### A table of point defects in crystals that contain sulfur with change in volume per atom and distance to the site's neighbours

Here are 19 point defects in crystals that contain sulfur. We calculated their change in volume per atom and distance to the site's neighbours with PBEsol, using Quantum ESPRESSO 7.5.

| crystal | crystal structure | defect | change in volume (%) | mean distance to neighbours (Å) |
|---|---|---|---|---|
| Sc2SnS4 | P4/mmm | 12.5% N | -7.28 | 2.39 |
| Sc2CdS4 | spinel | Zn-doped, cell of 28 atoms | -1.92 | 2.36 |
| BaPS3 | P2_1/c | 25% Ge | 1.38 | 2.25 |
| Hg2TeS | P3m1 | Cd-doped, cell of 36 atoms | -0.12 | 2.71 |
| Hf2S | P6_3/mmc | Te-doped, cell of 24 atoms | 2.73 | 2.77 |
| Cd4TeSeS2 | R3m | 6.25% Al | -0.35 | 2.42 |
| Sc2SeSO | P6_3mc | 8.33% Ca | 3.27 | 2.28 |
| YCuSO | Pmm2 | F-doped, +1.6% biaxial strain in the (001) plane, cell of 32 atoms | -0.74 | 2.66 |
| Cr2CdS4 | spinel | 12.5% Co | -1.53 | 2.28 |
| Ni3Pb2S2 | R-3m | Mg-doped, cell of 28 atoms | 2.54 | 2.34 |
| CdHgTeS | Pmm2 | 25% P | -4.69 | 2.49 |
| ZnS | P6_3mc | N-doped, cell of 32 atoms | -3.03 | 1.96 |
| PbS | rock salt | Mn-doped, cell of 32 atoms | -1.98 | 2.70 |
| ZnHgS2 | P3m1 | In-doped, cell of 32 atoms | 0.43 | 2.48 |
| KCu4S3 | P4/mmm | Se-doped, cell of 32 atoms | 1.01 | 2.52 |
| Ag4SO | P-43m | F-doped, cell of 24 atoms | 2.70 | 2.22 |
| TaCu3S4 | P-43m | Br-doped, cell of 32 atoms | 0.87 | 2.69 |
| Zn3Cd3SeS5 | P3m1 | Br-doped, cell of 36 atoms | 2.05 | 2.80 |
| NiS | NiAs type | 16.7% Cr | 1.39 | 2.43 |

What about the distance to the site's neighbours and the change in volume per atom? In this table I don't see a clear link between them. For the distance to the site's neighbours, the two ends are Br-doped Zn3Cd3SeS5 at 2.80 Å and N-doped ZnS at 1.96 Å.